# Point defects in crystals that contain germanium and their calculated change in volume per atom, distance to the site's neighbours and maximum gap near the Fermi level

Listed here are 8 point defects in crystals that contain germanium together with their change in volume per atom, distance to the site's neighbours and maximum gap near the Fermi level, which were computed with PBEsol using Quantum ESPRESSO.

| crystal | crystal structure | defect | change in volume (%) | mean distance to neighbours (Å) | max. gap near the Fermi level (eV) |
|---|---|---|---|---|---|
| Si7Ge | R3m | Ga-doped, cell of 32 atoms | 0.398 | 2.3775 | 0.27 |
| Si3Ge | Cmcm | 4.17% P | -0.552 | 2.3689 | 0.36 |
| Ga2CdGeN4 | I-4 | Hg-doped, +1.5% biaxial strain in the (001) plane, cell of 32 atoms | 0.310 | 2.2399 | 0.69 |
| GeO2 | P4_2/mnm | F-doped, −2% biaxial strain in the (001) plane, cell of 24 atoms | 2.539 | 2.0467 | 1.29 |
| SiGeSn2O8 | Cmmm | Ga-doped, cell of 48 atoms | 0.603 | 1.9994 | 1.53 |
| SiGeO4 | P2_1/c | Sb-doped, cell of 36 atoms | 5.647 | 2.0313 | 1.92 |
| MgZnGe2O6 | R3 | In-doped, cell of 40 atoms | 3.059 | 2.0984 | 2.64 |
| SiGeN2O | Cm | F-doped, cell of 30 atoms | 1.860 | 1.8198 | 3.27 |

Of all the crystals in the table, Sb-doped SiGeO4 shows the largest change in volume per atom (5.647 %) and Si3Ge with 4.17% P the smallest (-0.552 %). The maximum gap near the Fermi level and the change in volume per atom tend to rise together: where the maximum gap near the Fermi level is larger, the change in volume per atom is mostly larger too. F-doped SiGeN2O and Sb-doped SiGeO4 go against this: F-doped SiGeN2O has the larger maximum gap near the Fermi level of the two (3.27 eV against 1.92 eV), yet its change in volume per atom is smaller (1.860 % against 5.647 %). Taken separately, the 5 crystals that contain oxygen average 2.742 % in change in volume per atom, and the rest average 0.052 %.